Calculated band gaps for crystals of space group P3m1 that contain sulfur

The table lists band gaps for 10 crystals of space group P3m1 that contain sulfur, calculated with LDA in PySCF. All calculations used structures relaxed earlier with PBEsol. The mean atomic mass column comes from the formula alone.

| crystal | band gap (eV) | mean atomic mass (u) |
|---|---|---|
| Cd2TeS | 0.000 | 96.12 |
| CdHgS2 | 0.000 | 94.28 |
| Cd2SeS | 0.488 | 83.96 |
| ZnHgS2 | 0.228 | 82.52 |
| Cd8Se3S5 | 0.430 | 81.03 |
| In2CS | 0.000 | 68.43 |
| Ge2SnS3 | 0.197 | 60.02 |
| Zn8Se3S5 | 1.254 | 57.52 |
| Zn4SeS3 | 1.366 | 54.58 |
| Mg2SeS | 2.448 | 39.91 |

Mean band gap: 1.197 eV for the 5 crystals that contain selenium, 0.085 eV for the rest. Crystals with a higher mean atomic mass mostly have a smaller band gap. Cd2SeS is an exception: its mean atomic mass is higher than that of In2CS (83.96 u against 68.43 u), yet its band gap is larger (0.488 eV against 0.000 eV). Likewise, Cd8Se3S5 has a higher mean atomic mass than Ge2SnS3 (81.03 u against 60.02 u), and its band gap (0.430 eV) is nonetheless larger than that of Ge2SnS3 (0.197 eV).